**Crystals of four elements: bulk modulus, elastic constant C11 and elastic constant C44**

Here we look at 9 crystals of four elements. The table shows their bulk modulus, elastic constant C11 and elastic constant C44. We calculated these values with PET-OMat-S, using UPET. The mean atomic mass was not computed by the program. It is simply worked out from the formula.

```
crystal	structure	bulk modulus (GPa)	C11 (GPa)	C44 (GPa)	mean atomic mass (u)
Ni3Pt3Si2Ge	I-4m2	173.34	224.04	52	98.9
NbGaRhRu	P4mm	203.26	260.39	81	91.7
MnCo2RuSn2	P-3m1	160.60	273.61	57	85.2
KLaTeS	R3m	29.46	59.87	17	84.4
RbBa2PCl2	P-6m2	22.85	38.74	8	77.0
LiLu4ScS8	F-43m	57.84	76.45	24	72.0
Ti2AlPd2P	R3m	135.97	208.96	43	61.1
Co2NiSiGe	P3m1	184.19	286.72	66	55.5
Ba2NiB6O12	R-3	61.88	167.63	19	28.1
```

Let us start with the elastic constant C44. NbGaRhRu has the highest elastic constant C44 in the table, at 81 GPa. RbBa2PCl2 has the lowest, at 8 GPa. A pattern appears when we sort by elastic constant C44. As the elastic constant C44 becomes higher, the bulk modulus mostly becomes higher. Some crystals may break the pattern. The trend has exceptions, and MnCo2RuSn2 and Ni3Pt3Si2Ge are one example. MnCo2RuSn2 has a higher elastic constant C44 than Ni3Pt3Si2Ge (57 GPa versus 52 GPa). Still, the bulk modulus of MnCo2RuSn2 is lower (160.60 GPa versus 173.34 GPa).

Calculations like these cannot tell us whether every one of these crystals can be made. Some of them exist only on paper.